Calculations with PBE in Quantum ESPRESSO 7.5 supplied the mean nearest-neighbour distance, static permittivity and refractive index shown for the 6 crystals that contain sulfur in this table.

```
crystal     structure  mean nearest-neighbour distance (Å)  static relative permittivity  long-wavelength refractive index
Li4SO          P4/mmm                               2.1955                          14.3                             1.893
Ga2SeS         Pmn2_1                               2.4162                          12.4                             2.792
Li5CuSO2       P4/mmm                               1.9849                           9.6                             1.992
ZnS       zinc blende                               2.3607                           9.4                             2.449
Li4SeS         P4/mmm                               2.5167                           8.1                             2.029
CaS          P6_3/mmc                               2.7762                           8.0                             2.000
```

On the whole, the mean nearest-neighbour distance runs against the static permittivity. Where the static permittivity is higher, the mean nearest-neighbour distance is usually smaller. Not every pair follows it, however. For Li4SO the static permittivity is 14.3 and for Li5CuSO2 it is 9.6, so Li4SO has the higher static permittivity, but its mean nearest-neighbour distance of 2.1955 Å is larger than the 1.9849 Å found for Li5CuSO2. Of the crystals in the table, CaS has the largest mean nearest-neighbour distance, at 2.7762 Å, and Li5CuSO2 has the smallest, at 1.9849 Å.